The table lists volume per atom, band gap and formation energy for 10 crystals of space group R3 that contain selenium. All values were obtained from PBE calculations in VASP 6.6.1.

| crystal | volume per atom (Å³) | band gap (eV) | formation energy (eV/atom) |
|---|---|---|---|
| La2AlGaSe6 | 32.35 | 1.95 | −1.22 |
| Sc2GaInSe6 | 24.69 | 0.30 | −1.00 |
| LuAlGa2Se6 | 23.46 | 0.22 | −0.80 |
| NaLiTa2Se6 | 23.74 | 0.67 | −0.73 |
| Li2HfWSe6 | 22.46 | 0.36 | −0.72 |
| Na2TaNbSe6 | 25.21 | 0.65 | −0.72 |
| Al2GaInSe6 | 22.75 | 0.00 | −0.60 |
| TaV2MoSe6 | 20.03 | 0.00 | −0.56 |
| AlGaIn2Se6 | 24.13 | 0.00 | −0.51 |
| Cu2MoSnSe6 | 22.95 | 0.00 | −0.20 |

Crystals with a larger band gap tend to have a lower formation energy. An exception is Na2TaNbSe6, whose band gap of 0.65 eV exceeds that of LuAlGa2Se6 (0.22 eV), yet whose formation energy (−0.72 eV/atom) is higher than that of LuAlGa2Se6 (−0.80 eV/atom). Compared with measurements, PBE usually gives slightly larger volumes and therefore slightly lower densities.